### Mean nearest-neighbour distance and work function for a set of films that contain boron

We calculated the mean nearest-neighbour distance and work function of 10 films that contain boron with PBE. The calculations used VASP. The table gives the results.

```json
[
  {"crystal": "LaNi2B2C(100)", "crystal structure": "I4/mmm", "film": "3.8 Å", "mean nearest-neighbour distance (Å)": 1.8276, "work function (eV)": 3.832},
  {"crystal": "Ti2SiB(110)", "crystal structure": "–", "film": "7 Å, B at the surface", "mean nearest-neighbour distance (Å)": 2.2759, "work function (eV)": 4.179},
  {"crystal": "Mo3B2(100)", "crystal structure": "P4/mbm", "film": "6.0 Å", "mean nearest-neighbour distance (Å)": 2.0990, "work function (eV)": 4.509},
  {"crystal": "FeNi3B2(110)", "crystal structure": "Fmm2", "film": "3.6 Å", "mean nearest-neighbour distance (Å)": 1.9427, "work function (eV)": 4.523},
  {"crystal": "FeCoB2(010)", "crystal structure": "Amm2", "film": "5.7 Å", "mean nearest-neighbour distance (Å)": 1.9187, "work function (eV)": 4.694},
  {"crystal": "MoB(110)", "crystal structure": "I4_1/amd", "film": "5.5 Å", "mean nearest-neighbour distance (Å)": 2.0482, "work function (eV)": 4.702},
  {"crystal": "Ni2B(101)", "crystal structure": "I4/mcm", "film": "6.5 Å", "mean nearest-neighbour distance (Å)": 2.0230, "work function (eV)": 4.850},
  {"crystal": "FeB(001)", "crystal structure": "–", "film": "7 Å, B at the surface", "mean nearest-neighbour distance (Å)": 1.9402, "work function (eV)": 4.941},
  {"crystal": "BSb(110)", "crystal structure": "zinc blende", "film": "5.6 Å", "mean nearest-neighbour distance (Å)": 2.2576, "work function (eV)": 5.086},
  {"crystal": "VB2(11-20)", "crystal structure": "P6/mmm", "film": "9.0 Å", "mean nearest-neighbour distance (Å)": 1.9015, "work function (eV)": 5.190}
]
```

No clear trend connects the work function with the mean nearest-neighbour distance in this set. The largest work function in the table belongs to VB2(11-20) (5.190 eV). The smallest work function belongs to LaNi2B2C(100) (3.832 eV).